Formation energy, mean nearest-neighbour distance and lattice thermal conductivity at 300 K in a set of crystals that contain zinc

For 17 crystals that contain zinc, the formation energy, mean nearest-neighbour distance and lattice thermal conductivity at 300 K were calculated with PET-OMat-S+D3(BJ), using UPET, and the results are collected in the following table. Some of these crystals exist only on paper, and calculations of this kind do not show whether all of them can be made.

```
crystal	structure	formation energy (eV/atom)	mean nearest-neighbour distance (Å)	lattice thermal conductivity at 300 K (W/(m K))
Zn2CdSe2S	Imm2	-0.6662	2.437	9
Zn2BeS3	R3m	-0.9194	2.205	22
Zn3CdSeS3	R3m	-0.7576	2.381	11
CsZnAs	P-6m2	-0.3919	2.908	3
ZnS	P6_3mc	-0.8744	2.329	33
Zn2CdSe3	P3m1	-0.6002	2.481	4
MgZn2Se2S	Imm2	-0.9150	2.420	11
ZnS	R3m	-0.8738	2.329	34
MgZn2S3	R3m	-1.0705	2.346	16
ZnSiN2	R-3m	-0.5312	1.986	13
Zn2HgSe2S	Imm2	-0.5169	2.439	2
MgZn3SeS3	R3m	-0.9566	2.367	14
CsZnP	P-6m2	-0.3907	2.817	4
Zn2BeTeSe2	P3m1	-0.5596	2.364	18
LiZnPS4	I-4	-0.7609	2.140	4
ZnAgPS4	I-4	-0.4410	2.163	2
Zn3BeSeS3	R3m	-0.8545	2.215	17
```

The 3 crystals that contain phosphorus have a mean lattice thermal conductivity at 300 K of 3 W/(m K), while the others have one of 15 W/(m K). In general, a higher formation energy goes together with a lower lattice thermal conductivity at 300 K. Not every pair follows this pattern. For Zn2BeTeSe2 the formation energy is -0.5596 eV/atom and for MgZn2Se2S it is -0.9150 eV/atom, so Zn2BeTeSe2 has the higher formation energy, yet the lattice thermal conductivity at 300 K of Zn2BeTeSe2, 18 W/(m K), is higher than the 11 W/(m K) of MgZn2Se2S. Another case that does not follow the tendency concerns ZnS (R3m) and MgZn2S3. ZnS (R3m) has the higher formation energy of the two (-0.8738 eV/atom compared with -1.0705 eV/atom), whereas its lattice thermal conductivity at 300 K is higher, at 34 W/(m K) compared with 16 W/(m K) for MgZn2S3.